### Table of band gaps for crystals of four elements

The table below lists the band gaps of 11 crystals of four elements, which I calculated with TPSS in Quantum ESPRESSO 7.5. I did not relax the structures in this step. They had been relaxed with r2SCAN beforehand. Unlike the calculated columns, the mean atomic mass needs nothing beyond the formula.

| crystal | band gap (eV) | mean atomic mass (u) |
|---|---|---|
| K2TaNbO6 (Cm) | 2.3 | 45 |
| LaZrNO2 (I2_12_12_1) | 2.3 | 55 |
| CuCSN (P6_3mc) | 2.1 | 30 |
| Ni2PtIrSi4 (Pm) | 0.0 | 77 |
| Ba2CaB2O6 (R-3m) | 4.6 | 39 |
| Al3CoNiRu (P3m1) | 0.0 | 50 |
| LaYNb2O8 (P2) | 3.6 | 45 |
| Ba2ZrTiO6 (P4/mmm) | 2.5 | 51 |
| CaLaAuSi3 (Amm2) | 0.0 | 77 |
| ZrTa5CN5 (P3m1) | 0.0 | 90 |
| MgZnSiO4 (Imma) | 3.5 | 26 |

The mean atomic mass of Al3CoNiRu, 50 u, is close to that of Ba2ZrTiO6, 51 u. Their band gaps are not close: 0.0 eV for Al3CoNiRu and 2.5 eV for Ba2ZrTiO6. I see a tendency for the band gap to run against the mean atomic mass: where the mean atomic mass is higher, the band gap is mostly smaller.

One exception is Ba2ZrTiO6: its mean atomic mass is higher than that of CuCSN (51 u against 30 u), yet its band gap is larger (2.5 eV against 2.1 eV). Taking only the 6 crystals that contain oxygen, I get a mean band gap of 3.1 eV, compared with 0.4 eV for all other entries.